Minimum direct gaps of crystals that contain sulfur

Computed with PBE0@PBE (GPAW): minimum direct gaps for 8 crystals that contain sulfur. The crystal structures used here were relaxed with PBEsol first. Only the mean atomic mass is not a calculated value. It follows from the formula.

```
crystal,mean atomic mass (u),minimum direct gap (eV)
LiInS2 (Pna2_1),46.5,4.02
Mg2ZnCdS4 (P3m1),44.3,3.76
Na5InS4 (P2_1/m),35.8,3.72
AlAgS2 (P3m1),49.7,3.71
RuS2 (Pnnm),55.1,2.79
InBiS3 (R3c),84.0,2.46
Cd5SnSe4S2 (P3m1),88.4,2.21
LiSbS2 (R-3m),48.2,2.02
```

LiInS2 has the largest minimum direct gap (4.02 eV), LiSbS2 the smallest (2.02 eV). The minimum direct gap and the mean atomic mass tend to move in opposite directions: larger minimum direct gap, lower mean atomic mass. One exception is LiInS2. Its minimum direct gap is larger than that of Na5InS4 (4.02 eV vs 3.72 eV), but its mean atomic mass is higher (46.5 u vs 35.8 u).